The 11 crystals of space group Cmcm that contain oxygen in the table below were treated with MACE-MPA-0 in MACE, and their calculated formation energy and mean nearest-neighbour distance are listed. It should be borne in mind that the mean atomic mass is determined by the formula and not by the calculations.

| crystal | formation energy (eV/atom) | mean nearest-neighbour distance (Å) | mean atomic mass (u) |
|---|---|---|---|
| Lu3TaO7 | -3.59 | 2.07 | 74.4 |
| La3NbO7 | -3.45 | 2.18 | 56.5 |
| SiO2 | -2.97 | 1.62 | 20.0 |
| MgNb2O5 | -2.61 | 1.96 | 36.3 |
| Li4SiO4 | -2.47 | 1.80 | 13.3 |
| MgSO4 | -2.13 | 1.57 | 20.1 |
| SrRuO3 | -1.89 | 2.13 | 47.3 |
| CeNO4 | -1.82 | 1.56 | 36.4 |
| MgTeO4 | -1.64 | 1.88 | 36.0 |
| MgSeO4 | -1.58 | 1.73 | 27.9 |
| CsCuO | -1.06 | 2.25 | 70.8 |

The largest mean nearest-neighbour distance in the table is that of CsCuO (2.25 Å), and the smallest is that of CeNO4 (1.56 Å). In general, the mean atomic mass tends to be higher where the mean nearest-neighbour distance is larger. The comparison of Li4SiO4 with CeNO4 runs counter to this trend. Although Li4SiO4 has the larger mean nearest-neighbour distance of the two (1.80 Å against 1.56 Å), its mean atomic mass is lower (13.3 u against 36.4 u). A further exception is La3NbO7: its mean nearest-neighbour distance of 2.18 Å is larger than that of Lu3TaO7 (2.07 Å), yet its mean atomic mass, 56.5 u, is lower than the 74.4 u found for Lu3TaO7. The series MgSO4 1.57 Å, MgSeO4 1.73 Å, MgTeO4 1.88 Å differs only in one element, taken successively down a group, and the mean nearest-neighbour distance rises monotonically along it.